**The band gaps of crystals that contain germanium**

Calculations with MS2 in GPAW 26.7.0 give the band gaps of the 10 crystals that contain germanium listed in the table below. The geometry of each crystal comes from an earlier relaxation with PBEsol, which is a different method from the one used here. The mean atomic mass in the table is not a result of the calculations. It follows directly from the formula.

<table>
<tr><th>crystal</th><th>mean atomic mass (u)</th><th>band gap (eV)</th></tr>
<tr><td>Sc2SiGeO7 (Cm)</td><td>27.51</td><td>5.1</td></tr>
<tr><td>Ga2SiGeO7 (Cm)</td><td>32.01</td><td>3.1</td></tr>
<tr><td>Si4GeC (Pm)</td><td>32.83</td><td>0.0</td></tr>
<tr><td>ZrGeO4 (P4/nbm)</td><td>37.98</td><td>4.0</td></tr>
<tr><td>SiGe (P3m1)</td><td>50.36</td><td>0.7</td></tr>
<tr><td>VSiGe (F222)</td><td>50.55</td><td>0.0</td></tr>
<tr><td>SiGe3 (P3m1)</td><td>61.49</td><td>0.4</td></tr>
<tr><td>TiTaSi3Ge (C2)</td><td>64.28</td><td>0.0</td></tr>
<tr><td>Ta3Co3SiGe2 (P-6)</td><td>99.22</td><td>0.0</td></tr>
<tr><td>Hf3Fe3GePb2 (P-6)</td><td>132.23</td><td>0.0</td></tr>
</table>

The band gap tends to run against the mean atomic mass. Crystals whose mean atomic mass is higher mostly show a smaller band gap, though not in every case. The tendency does not hold for SiGe3 and Si4GeC. Here the crystal with the higher mean atomic mass, SiGe3 (61.49 u against 32.83 u), has the larger band gap: 0.4 eV against 0.0 eV. Taking the 3 crystals that contain oxygen on their own, we find a mean band gap of 4.1 eV. For the remaining crystals the mean is 0.2 eV.